### Comparison of mean nearest-neighbour distance, work function and surface energy across films that contain platinum

Calculations with r2SCAN in VASP were carried out for 12 films that contain platinum, and the resulting mean nearest-neighbour distance, work function and surface energy are tabulated below.

| crystal | crystal structure | film | mean nearest-neighbour distance (Å) | work function (eV) | surface energy (J/m²) |
|---|---|---|---|---|---|
| Cu5Pt(001) | P2/m | 18.7 Å | 2.524 | 4.9 | 1.7 |
| Al6NiPt2Ru3(010) | Cmmm | 19.2 Å | 2.540 | 4.9 | 1.9 |
| PtSn(10-10) | NiAs type | 3.6 Å | 2.653 | 4.5 | 1.0 |
| Pt2Si(10-10) | P-62m | 11.2 Å | 2.405 | 5.1 | 1.6 |
| SrPtGe3(100) | I4mm | 4.5 Å | 2.657 | 4.1 | 0.8 |
| PtGe2(001) | Pnnm | 7.3 Å | 2.460 | 4.7 | 1.1 |
| Al3NiPt(11-20) | P3m1 | 8.2 Å | 2.449 | 4.8 | 1.7 |
| PdPtSiGe(100) | Pmn2_1 | 5.4 Å | 2.408 | 4.7 | 1.4 |
| Nb2PtRu(110) | P4/mmm | 4.0 Å | 2.618 | 4.4 | 2.4 |
| Ag2Pt3(001) | C2/m | 9.0 Å | 2.730 | 4.4 | 1.3 |
| PtRu(11-20) | WC type | 5.5 Å | 2.560 | 5.0 | 2.5 |
| LiCdPtSn(110) | F-43m | 4.6 Å | 2.768 | 4.1 | 0.7 |

Crystals with a larger mean nearest-neighbour distance are generally found to have a smaller work function, although the trend is not followed in every case. The trend does not hold for PtRu(11-20) and PdPtSiGe(100): although PtRu(11-20) has the larger mean nearest-neighbour distance of the two (2.560 Å against 2.408 Å), its work function of 5.0 eV is larger than the 4.7 eV of PdPtSiGe(100). The mean nearest-neighbour distance ranges from 2.405 Å for Pt2Si(10-10) to 2.768 Å for LiCdPtSn(110).